### Work function and density of states near the Fermi level of films that contain silicon

The table listed the work function and density of states near the Fermi level of 7 films that contain silicon, calculated with vdW-DF2 in SIESTA 5.4.2. Before these calculations, all structures had been relaxed using PBEsol.

```json
[
  {"crystal": "TiNbSi2(010)", "crystal structure": "Immm", "film": "8.9 Å", "work function (eV)": 3.74, "DOS within 0.2 eV of the Fermi level (states/eV per atom)": 0.64},
  {"crystal": "Ti3Si2C(100)", "crystal structure": "–", "film": "10 Å, C at the surface", "work function (eV)": 2.81, "DOS within 0.2 eV of the Fermi level (states/eV per atom)": 0.51},
  {"crystal": "TiWSi4(110)", "crystal structure": "F222", "film": "8.1 Å", "work function (eV)": 4.28, "DOS within 0.2 eV of the Fermi level (states/eV per atom)": 0.51},
  {"crystal": "TiTa2Si6(001)", "crystal structure": "C222", "film": "19.7 Å", "work function (eV)": 4.05, "DOS within 0.2 eV of the Fermi level (states/eV per atom)": 0.50},
  {"crystal": "CoNiSi2(001)", "crystal structure": "P2_1", "film": "13.3 Å", "work function (eV)": 4.78, "DOS within 0.2 eV of the Fermi level (states/eV per atom)": 0.47},
  {"crystal": "NiSi(001)", "crystal structure": "P2_13", "film": "8.9 Å", "work function (eV)": 4.73, "DOS within 0.2 eV of the Fermi level (states/eV per atom)": 0.32},
  {"crystal": "NiSi2(111)", "crystal structure": "fluorite", "film": "12.4 Å", "work function (eV)": 4.64, "DOS within 0.2 eV of the Fermi level (states/eV per atom)": 0.31}
]
```

The highest density of states near the Fermi level was calculated for TiNbSi2(010), at 0.64 states/eV per atom, and the lowest density of states near the Fermi level for NiSi2(111), at 0.31 states/eV per atom. The crystals with the higher density of states near the Fermi level generally had the smaller work function. Not every crystal followed this tendency. CoNiSi2(001), with a density of states near the Fermi level of 0.47 states/eV per atom, had a higher density of states near the Fermi level than NiSi2(111) (0.31 states/eV per atom), yet its work function of 4.78 eV was larger than the 4.64 eV of NiSi2(111).